### Substitution energy, change in volume per atom and distance to the site's neighbours across a set of germanium-doped crystals

The table lists the substitution energy, change in volume per atom and distance to the site's neighbours of 8 germanium-doped crystals, all calculated with MACE-MPA-0+D3(BJ) in MACE.

```
crystal     crystal structure                                                                 defect  substitution energy (eV)  change in volume (%)  mean distance to neighbours (Å)
Si3N4                    P31c                                             Ge-doped, cell of 28 atoms                     2.651                  1.56                            1.820
AlGa2SbP2                P3m1                                             Ge-doped, cell of 24 atoms                     1.057                  0.92                            2.424
AlInCdO4                  R3m                                             Ge-doped, cell of 28 atoms                     3.319                  0.86                            1.895
Al2GaInN4                 I-4                                             Ge-doped, cell of 32 atoms                     2.595                  0.72                            1.896
GaCuSe2                 I-42d                                             Ge-doped, cell of 32 atoms                     1.321                  0.19                            2.470
Al4TeSe2S                P3m1  Ge-doped, +0.75% biaxial strain in the (0001) plane, cell of 32 atoms                     0.971                 -0.52                            2.488
Sb2TeSe2                  R3m                                             Ge-doped, cell of 35 atoms                     0.102                 -0.58                            2.903
Ga3InSe2S2               P3m1                                             Ge-doped, cell of 32 atoms                     0.712                 -1.42                            2.384
```

The largest change in volume per atom belongs to Ge-doped Si3N4, at 1.56 %, and the smallest change in volume per atom to Ge-doped Ga3InSe2S2, at -1.42 %. A higher substitution energy usually comes with a larger change in volume per atom here, with some exceptions.

The trend fails for Ge-doped Al2GaInN4 and Ge-doped AlGa2SbP2. Ge-doped Al2GaInN4 leads in substitution energy, 2.595 eV to 1.057 eV, and yet its change in volume per atom of 0.72 % is smaller than the 0.92 % of Ge-doped AlGa2SbP2. The 4 crystals that contain selenium have a mean change in volume per atom of -0.58 %. For the others it is 1.02 %.